# Results for crystals of space group P-31m: lattice parameter c, density of states near the Fermi level, density and mean nearest-neighbour distance

For 8 crystals of space group P-31m, the table shows lattice parameter c, density of states near the Fermi level, density and mean nearest-neighbour distance. These are results of LAK calculations run in VASP 6.6.1.

| crystal | c (Å) | DOS within 0.2 eV of the Fermi level (states/eV per atom) | density (g/cm³) | mean nearest-neighbour distance (Å) |
|---|---|---|---|---|
| W2C | 4.751 | 0.550 | 16.6 | 2.11 |
| Ta2N | 4.978 | 0.303 | 15.2 | 2.17 |
| Ta2C | 4.945 | 0.300 | 14.6 | 2.20 |
| Mo2N | 4.855 | 0.609 | 9.0 | 2.09 |
| Mo2C | 4.795 | 0.641 | 8.8 | 2.12 |
| Nb2N | 5.033 | 0.378 | 8.0 | 2.18 |
| Nb2C | 4.991 | 0.400 | 7.6 | 2.21 |
| Ti2N | 4.801 | 0.743 | 4.8 | 2.11 |

- On the whole, the lattice parameter c is larger where the mean nearest-neighbour distance is larger.
- Mo2C and Mo2N are an exception. The mean nearest-neighbour distance of Mo2C, 2.12 Å, exceeds that of Mo2N, 2.09 Å, yet the lattice parameter c of Mo2C is smaller: 4.795 Å against 4.855 Å.
- At the top of the range in lattice parameter c stands Nb2N, with 5.033 Å. At the bottom stands W2C, with 4.751 Å.